The density of states near the Fermi level and Poisson's ratio of crystals that contain sulfur

Here are the density of states near the Fermi level and Poisson's ratio I calculated for 6 crystals that contain sulfur, using r2SCAN as implemented in the unnamed plane-wave code.

\begin{tabular}{lrrr}
\hline
crystal & structure & DOS within 0.2 eV of the Fermi level (states/eV per atom) & Poisson's ratio \\
\hline
BaTaS3 & P6\_3/mmc & 0.27 & 0.395 \\
BaNbS3 & P6\_3/mmc & 0.30 & 0.392 \\
GaInS2 & P4/mmm & 0.34 & 0.316 \\
FeCu3Se2S2 & Cmm2 & 0.39 & 0.277 \\
Lu3PbS4 & Pm-3m & 0.41 & 0.295 \\
Ba2AlOsS6 & Fm-3m & 0.75 & 0.312 \\
\hline
\end{tabular}

Ba2AlOsS6 comes out with the highest density of states near the Fermi level in the table (0.75 states/eV per atom), and BaTaS3 with the lowest density of states near the Fermi level (0.27 states/eV per atom). The density of states near the Fermi level and the Poisson's ratio broadly run against each other here, so that a higher density of states near the Fermi level usually comes with a lower Poisson's ratio. An example that does not follow the pattern is Ba2AlOsS6, whose density of states near the Fermi level of 0.75 states/eV per atom exceeds the 0.39 states/eV per atom of FeCu3Se2S2, while the Poisson's ratio of Ba2AlOsS6 (0.312) is higher than that of FeCu3Se2S2 (0.277).